Using VASP 6.6.1 with r2SCAN, we computed the volume per atom, formation energy and density of 13 crystals of two elements, and the table reports the results. The mean atomic mass is given for reference and follows from the formula, not from the calculations.

```
crystal	structure	volume per atom (Å³)	formation energy (eV/atom)	density (g/cm³)	mean atomic mass (u)
MgSc2	P6_3/mmc	24.2	0.02	2.613	38
Nb2O5	P2/m	13.8	-2.92	4.567	38
Al2Co	Cmmm	12.5	-0.30	5.013	38
CuO	P6_3/mmc	12.7	-0.44	5.218	40
Ge7Sn5	R3	27.7	0.05	5.499	92
BiTe	zinc blende	46.3	0.24	6.029	168
KPb2	cubic Laves	35.7	-0.24	7.038	151
In2O3	P-3m1	12.4	-1.71	7.430	56
Ta3Al5	P4/mmm	16.1	-0.28	8.712	85
NiMo2	fluorite	15.6	0.73	8.893	84
LuNi5	P6/mmm	13.0	-0.31	10.010	78
Au5Sn	R32	18.4	-0.01	16.578	184
CeIr3	R-3m	17.8	-0.67	16.678	179
```

As a rule, though not without exceptions, the crystals with the higher densities also show the higher mean atomic masses. Compared with BiTe, LuNi5 has a higher density (10.010 g/cm³ versus 6.029 g/cm³) but a mean atomic mass that is lower (78 u versus 168 u), contrary to the general tendency. The lower density of BiTe compared with LuNi5, despite its heavier atoms, follows from the volume per atom. Each atom in BiTe occupies 46.3 Å³, while in LuNi5 it occupies only 13.0 Å³, and since density is mean atomic mass over volume per atom, this outweighs the difference in mass. Of all entries, CeIr3 shows the highest density and MgSc2 the lowest, at 16.678 g/cm³ and 2.613 g/cm³ respectively.